Crystals of space group P6_3/m that contain nitrogen: lattice parameter a and density

For 6 crystals of space group P6_3/m that contain nitrogen we calculated the lattice parameter a and density with SevenNet-0, using SevenNet 0.13.0, and collected the results in the table below. The mean atomic mass in the table is not a result of the calculations. It follows directly from the formula.

```json
[
  {"crystal": "Sn3N4", "mean atomic mass (u)": 58.88, "a (Å)": 8.9877, "density (g/cm³)": 5.619},
  {"crystal": "Ge3N4", "mean atomic mass (u)": 39.13, "a (Å)": 8.1215, "density (g/cm³)": 5.110},
  {"crystal": "Ca3FeN3", "mean atomic mass (u)": 31.16, "a (Å)": 7.1739, "density (g/cm³)": 3.239},
  {"crystal": "Sr3CrN3", "mean atomic mass (u)": 50.98, "a (Å)": 7.7526, "density (g/cm³)": 4.279},
  {"crystal": "Si3N4", "mean atomic mass (u)": 20.04, "a (Å)": 7.6602, "density (g/cm³)": 3.130},
  {"crystal": "Ga3NO3", "mean atomic mass (u)": 38.74, "a (Å)": 8.3255, "density (g/cm³)": 4.760}
]
```

Across the table, a larger lattice parameter a tends to go with a higher density. Si3N4 and Ca3FeN3 go against this tendency. Si3N4 has the larger lattice parameter a of the two (7.6602 Å against 7.1739 Å), yet its density (3.130 g/cm³) is lower than that of Ca3FeN3 (3.239 g/cm³). Take the series Si3N4 7.6602 Å, Ge3N4 8.1215 Å, Sn3N4 8.9877 Å. One element is replaced by the next one down its group each time, and each step raises the lattice parameter a.